### Calculated volume per atom, density and shortest interatomic distance of crystals of two elements

I calculated volume per atom, density and shortest interatomic distance for 13 crystals of two elements with r2SCAN, using the unnamed code. The results are collected in the table below. I derived the mean atomic mass from each formula. It is not a calculated result.

```
crystal	structure	volume per atom (Å³)	mean atomic mass (u)	density (g/cm³)	shortest distance (Å)
Ca3P2	P-3m1	26.5	36.44	2.3	2.80
Ag2S	antifluorite	19.8	82.60	6.9	2.68
CoPt	P4/mmm	13.4	127.01	15.8	2.66
AlNi3	Cu3Au type	11.0	50.77	7.7	2.49
MnCl3	ReO3 type	26.6	40.32	2.5	2.37
GaP	zinc blende	20.2	50.35	4.1	2.36
NiSi2	Fm-3m	13.0	38.29	4.9	2.33
Ni2Si	Pnma	10.7	48.49	7.6	2.29
SiSe2	Ibam	30.6	62.01	3.4	2.28
Li2S	Pn-3m	23.8	15.31	1.1	2.26
MnO	rock salt	11.0	35.47	5.3	2.23
VN	rock salt	8.6	32.47	6.2	2.05
Al2O3	corundum	8.5	20.39	4.0	1.86
```

The largest value of shortest interatomic distance in this set, 2.80 Å, is that of Ca3P2. The smallest, 1.86 Å, is that of Al2O3. As a rule, the shortest interatomic distance is larger where the mean atomic mass is higher, though not in every case. An exception is SiSe2: its mean atomic mass (62.01 u) is higher than that of Ca3P2 (36.44 u), yet its shortest interatomic distance (2.28 Å) is smaller than that of Ca3P2 (2.80 Å).